Table of densities of states near the Fermi level: crystals of three elements

Calculations with PBE in SIESTA 5.4.2 give the densities of states near the Fermi level of the 20 crystals of three elements collected in the table. All structures had first been relaxed with PBEsol, and the calculations were then done on them. The mean atomic mass follows from the formula of each crystal and is not among the calculated results.

```
crystal	structure	mean atomic mass (u)	DOS within 0.2 eV of the Fermi level (states/eV per atom)
La2PdO4	I4/mmm	64	0.25
VWN2	P3m1	66	0.63
TiAlN2	P3m1	26	0.21
Hf3TiN4	Pm-3m	80	0.36
BaMg4Si3	P4/mmm	40	0.17
BaIr2B2	I4/mmm	109	0.24
Al3NiCu	P3m1	41	0.20
CuAg5Sn2	Pmm2	105	0.26
HfTi3N4	Cmmm	47	0.40
ZnPtGe2	Pnnm	101	0.33
Ti2Co3Si4	P-3m1	43	0.69
TiNb2C3	P-3m1	45	0.33
ScAgGe	P-62m	75	0.18
LiPtGe2	Pnnm	87	0.32
TaNbO4	Cmmm	56	0.46
Ca2GaAg	Amm2	64	0.81
CrWO6	P4/mmm	41	0.41
Sr2MoO4	I4/mmm	48	0.36
Ta2MoSi6	C222	70	0.31
Al4NiRu	I4/mmm	45	0.45
```

No crystal in the table exceeds Ca2GaAg in density of states near the Fermi level, which reaches 0.81 states/eV per atom there, and none falls below BaMg4Si3, at 0.17 states/eV per atom. In this table, mean atomic mass and density of states near the Fermi level show no clear relation to each other.